**Density of states near the Fermi level and volume per atom for a set of crystals that contain platinum**

For 10 crystals that contain platinum, the density of states near the Fermi level and volume per atom were calculated with rVV10, using the unnamed code, and the results are collected in the following table. Of the quantities listed, only the mean atomic mass is independent of the calculations, since it is fixed by the formula.

```
crystal            DOS within 0.2 eV of the Fermi level (states/eV per atom)  mean atomic mass (u)  volume per atom (Å³)
TaPt2S6 (C2/m)                                                         0.589                  84.8                  20.7
PtWTe4 (P2/m)                                                          0.620                 148.2                  27.6
TiPtSi2 (Pmn2_1)                                                       0.453                  74.8                  14.8
PtWSe2S2 (C2/m)                                                        0.483                 100.2                  21.3
PtSnTe4 (P-3m1)                                                        0.526                 137.4                  29.4
HfPtSi2 (Pmn2_1)                                                       0.315                 107.4                  15.9
PtMoSe4 (P2/m)                                                         0.637                 101.2                  22.3
PtWSe2S2 (P2/m)                                                        0.559                 100.2                  21.3
PtWSe4 (P3m1)                                                          0.217                 115.8                  22.5
HfPtTe2Se2 (P3m1)                                                      0.178                 131.1                  26.8
```

At the extremes of the table are PtSnTe4, whose volume per atom of 29.4 Å³ is the largest volume per atom listed, and TiPtSi2, whose volume per atom of 14.8 Å³ is the smallest volume per atom. In general, the mean atomic mass increases with the volume per atom, although the correspondence is not strict. PtWSe2S2 (C2/m) departs from this tendency. Its volume per atom is larger than that of HfPtSi2 (21.3 Å³ against 15.9 Å³), yet its mean atomic mass is lower (100.2 u against 107.4 u). Of the crystals in the table, 3 contain tellurium. Their mean volume per atom is 27.9 Å³, while that of the remaining crystals is 19.8 Å³.